Calculated minimum direct gaps for crystals that contain strontium

The minimum direct gaps of 7 crystals that contain strontium were calculated with WC, using SIESTA, and are collected in the table. Before these calculations, all structures were relaxed with r2SCAN. The mean atomic mass is not a result of the calculations but follows directly from the chemical formula.

\begin{tabular}{lrrr}
\hline
crystal & structure & minimum direct gap (eV) & mean atomic mass (u) \\
\hline
SrMg2P2 & P-3m1 & 2.203 & 40 \\
Sr2TaBiO6 & Amm2 & 3.573 & 66 \\
SrWO4 & I4\_1/a & 4.304 & 56 \\
SrMg2As2 & P-3m1 & 1.562 & 57 \\
SrHfO3 & I4/mcm & 4.049 & 63 \\
SrMg2Sb2 & P-3m1 & 1.587 & 76 \\
SrTiO3 & I4/mcm & 1.833 & 37 \\
\hline
\end{tabular}

- The table reveals no consistent connection between minimum direct gap and mean atomic mass.
- Separating the 4 crystals that contain oxygen from the others gives mean minimum direct gap values of 3.440 eV and 1.784 eV, respectively.
- With almost equal minimum direct gap, 1.562 eV for SrMg2As2 and 1.587 eV for SrMg2Sb2, the two crystals still differ markedly in mean atomic mass, at 57 u and 76 u.
- Along SrMg2P2 2.203 eV, SrMg2As2 1.562 eV, SrMg2Sb2 1.587 eV, where one element descends its group in the periodic table, the minimum direct gap shows no uniform direction.